# Notes on point defects in crystals that contain nickel: distance to the site's neighbours and change in volume per atom

We look at 16 point defects in crystals that contain nickel in this table. The distance to the site's neighbours and change in volume per atom were calculated with EAM, using LAMMPS 22 Jul 2025.

| crystal | crystal structure | defect | mean distance to neighbours (Å) | change in volume (%) |
|---|---|---|---|---|
| Co3Ni2Pt3 | R3m | 8.33% Cu | 2.638 | -1.34 |
| Fe2CoNi | P4/mmm | 12.5% Au | 2.581 | 1.51 |
| Co3Ni2Pt2 | I4/mmm | 25% Ag | 2.643 | 1.70 |
| CoNiCu2 | I-4m2 | 12.5% Fe | 2.526 | 0.20 |
| ZrNi5 | F-43m | 20% Pd | 2.453 | 10.31 |
| FeCo6Ni5 | P3m1 | 20% Pd | 2.601 | 3.67 |
| Ni2Pt | P-3m1 | 25% Al | 2.709 | 7.52 |
| NiMo | P4/mmm | 12.5% W, +1.6% biaxial strain in the (001) plane | 2.658 | -0.45 |
| FeCo2Ni | P4/mmm | 12.5% Cu | 2.527 | 0.04 |
| FeNi6Pt | P4/mmm | Ag-doped, cell of 32 atoms | 2.571 | 1.39 |
| Fe2Co2Ni7Pt | Pmm2 | 14.3% Cu | 2.535 | 0.52 |
| Co3Ni3Pt2 | P-4m2 | 8.33% Cu, +0.8% biaxial strain in the (001) plane | 2.554 | 0.07 |
| NiCu | P4/mmm | Al-doped, cell of 32 atoms | 2.568 | 1.15 |
| CoNiPt | P3m1 | 25% Cu | 2.583 | 0.42 |
| Fe8CoNi7 | P2/m | 14.3% Cu | 2.536 | 0.73 |
| Fe7CoNi6 | P4/mmm | 8.33% Cu | 2.543 | 0.41 |

The change in volume per atom spans a range from -1.34 % for Co3Ni2Pt3 with 8.33% Cu to 10.31 % for ZrNi5 with 20% Pd. Sort the crystals by the distance to the site's neighbours, and the change in volume per atom shows no clear pattern. The 11 crystals that contain cobalt have a mean change in volume per atom of 0.72 %. For the others the mean is 3.98 %.